Here are 12 crystals with the hcp structure. We calculated their density and lattice parameter a with TPSS, using VASP 6.6.1.

```
crystal  density (g/cm³)  a (Å)
Ru                  12.3   2.71
Rh                  12.3   2.71
Ir                  22.2   2.74
Pd                  11.8   2.74
Nb                   8.4   2.86
Ta                  16.3   2.89
Hf                  13.5   3.18
Mg                   1.8   3.18
Zr                   6.6   3.21
Sn                   7.3   3.41
Y                    4.6   3.64
La                   6.4   3.72
```

- Here's a pair worth a look. Lattice parameter a: 2.71 Å for Ru, 2.74 Å for Ir. Close. Density: 12.3 g/cm³ and 22.2 g/cm³. Not close.
- Now compare the lattice parameter a with the density. A larger lattice parameter a mostly comes with a lower density.
- Here's an exception. The lattice parameter a of Hf, 3.18 Å, is larger than the 2.74 Å of Pd. Even so, the density of Hf is higher: 13.5 g/cm³, where Pd has 11.8 g/cm³.
- Another exception is Ta and Ru. Of the two, Ta has the larger lattice parameter a, 2.89 Å to 2.71 Å. Yet the density of Ta is higher, 16.3 g/cm³ to 12.3 g/cm³.